**Calculated surface energy and mean nearest-neighbour distance of films that contain selenium**

We computed the surface energy and mean nearest-neighbour distance of 13 films that contain selenium with MACE-MPA-0+D3(BJ) in MACE 0.3.16. The values are listed below.

```
crystal         crystal structure    film  surface energy (J/m²)  mean nearest-neighbour distance (Å)
Be4CdSe5(100)               I-4m2   5.6 Å                  0.644                                2.236
Bi2SeO2(101)               I4/mmm   7.5 Å                  0.692                                2.350
ZnHgSeS(11-20)               P3m1   8.3 Å                  0.401                                2.396
ZnSe(110)             zinc blende  12.0 Å                  0.557                                2.428
LiInSe2(010)               Pna2_1   4.3 Å                  0.534                                2.506
MnCdSe2(11-20)                R3m   6.4 Å                  0.578                                2.523
Cd4Te2SeS(010)                 Cm   4.4 Å                  0.325                                2.598
CdSe(110)             zinc blende   6.6 Å                  0.464                                2.620
In2SeS(100)                Pmn2_1   8.1 Å                  0.348                                2.621
NaMo3Se3(0001)             P6_3/m   4.5 Å                  1.131                                2.633
ZrSiSe(101)                P4/nmm  13.2 Å                  1.700                                2.651
MgSe(110)               rock salt   5.8 Å                  1.004                                2.652
Cd2TeSe(11-20)                R3m   6.8 Å                  0.379                                2.667
```

For these crystals, the mean nearest-neighbour distance and the surface energy appear to vary independently of each other. Of all entries, Cd2TeSe(11-20) shows the largest mean nearest-neighbour distance, at 2.667 Å, while Be4CdSe5(100) shows the smallest mean nearest-neighbour distance, at 2.236 Å.